Calculated minimum optical phonon frequency, Young's modulus and elastic constant C13 of crystals that contain silver

The following table covers 10 crystals that contain silver. The minimum optical phonon frequency, Young's modulus and elastic constant C13 given there were calculated in MACE 0.3.16 with MACE-MPA-0.

| crystal | min. optical phonon at Γ (cm⁻¹) | Young's modulus (GPa) | C13 (GPa) |
|---|---|---|---|
| Co8Ag3Ir3 (P3m1) | 19 | 198.86 | 92 |
| NiAg2Ru (R3m) | 53 | 127.57 | 73 |
| In4CuAg (I422) | 50 | 33.36 | 42 |
| LiTaNbAgO6 (R3) | 67 | 128.08 | 63 |
| MnAl2Ag (P4/mmm) | 74 | 118.09 | 92 |
| Co4AgRh (P-6) | 117 | 156.09 | 102 |
| Al2CuAgS4 (I-4) | 48 | 60.86 | 58 |
| Co4Ag5Sn3 (P3m1) | 33 | 51.50 | 71 |
| Y2AgAuO4 (P-6m2) | 39 | 83.30 | 74 |
| LiAg2 (P-62m) | 41 | 58.70 | 35 |

The highest elastic constant C13 belongs to Co4AgRh (102 GPa), and the lowest elastic constant C13 to LiAg2 (35 GPa). Crystals with a higher elastic constant C13 tend, on the whole, to have a higher Young's modulus as well. An exception can be seen in Y2AgAuO4, whose elastic constant C13 (74 GPa) is higher than that of LiTaNbAgO6 (63 GPa), while its Young's modulus (83.30 GPa) is lower than that of LiTaNbAgO6 (128.08 GPa). The mean elastic constant C13 is 88 GPa for the 3 crystals that contain cobalt, against 62 GPa for the rest.